We calculated the band gap and effective hole mass of 10 crystals that contain oxygen with PBEsol+U, using SIESTA. The values are collected below. All calculations start from structures relaxed with r2SCAN.

| crystal | structure | band gap (eV) | hole mass (mₑ) |
|---|---|---|---|
| MgTiO3 | R3c | 3.836 | 1.97 |
| VGa3O7 | R3m | 3.526 | 2.03 |
| BaZr2PbO6 | Amm2 | 3.224 | 0.84 |
| SrCa2Ti3O9 | Amm2 | 2.385 | 1.18 |
| TiSiGe2O8 | Pmmn | 1.992 | 1.45 |
| TaNbP2O10 | Pm | 1.990 | 2.71 |
| Sr3Mn2O8 | R-3m | 1.578 | 1.82 |
| Ca3Mn2O8 | R-3m | 1.431 | 1.85 |
| TaNbSb2O10 | Pm | 1.051 | 1.86 |
| TaNbV2O10 | Pm | 0.784 | 2.01 |

The effective hole mass and the band gap show no clear relation in this table. The largest effective hole mass in the table belongs to TaNbP2O10 (2.71 mₑ), the smallest to BaZr2PbO6 (0.84 mₑ).